### Change in volume per atom and distance to the site's neighbours for a set of germanium-doped crystals that contain carbon

For 12 germanium-doped crystals that contain carbon, the change in volume per atom and distance to the site's neighbours were calculated with PET-OMat-S, using UPET, and are collected in the table that follows.

```
crystal	crystal structure	defect	change in volume (%)	mean distance to neighbours (Å)
ZnCN2	I-42d	Ge-doped, cell of 32 atoms	4.721	1.871
Ga2CS	R3m	Ge-doped, cell of 28 atoms	-0.235	2.006
Ta2AlC	P6_3/mmc	Ge-doped, cell of 32 atoms	-0.222	2.977
Ta2GaC	P6_3/mmc	Ge-doped, cell of 32 atoms	-0.154	2.975
SiC7	P-42m	Ge-doped, −1% biaxial strain in the (001) plane, cell of 32 atoms	0.464	1.805
Ti3AlC	Pm-3m	Ge-doped, cell of 40 atoms	-0.303	2.941
TaSi4C5	P3m1	Ge-doped, cell of 40 atoms	0.763	1.985
Y2C3N6	C2/m	Ge-doped, cell of 33 atoms	5.172	1.760
MnCN2	R-3m	Ge-doped, cell of 32 atoms	2.911	1.772
Al4C3	R-3m	Ge-doped, cell of 28 atoms	0.073	2.011
SnC	zinc blende	Ge-doped, cell of 32 atoms	4.178	2.493
TiV3Al2C2	P3m1	Ge-doped, cell of 32 atoms	-0.284	2.831
```

Among these crystals, Ge-doped Y2C3N6 has the largest change in volume per atom and Ge-doped Ti3AlC the smallest. The change in volume per atom and the distance to the site's neighbours tend to move in opposite directions: where the change in volume per atom is larger, the distance to the site's neighbours is mostly smaller. The tendency does not hold in every case. Compare Ge-doped SnC and Ge-doped SiC7: the former has the larger change in volume per atom (4.178 % against 0.464 %), but its distance to the site's neighbours is larger (2.493 Å against 1.805 Å). For the 3 crystals that contain nitrogen, the mean change in volume per atom amounts to 4.268 %, compared with 0.476 % for the remainder of the table.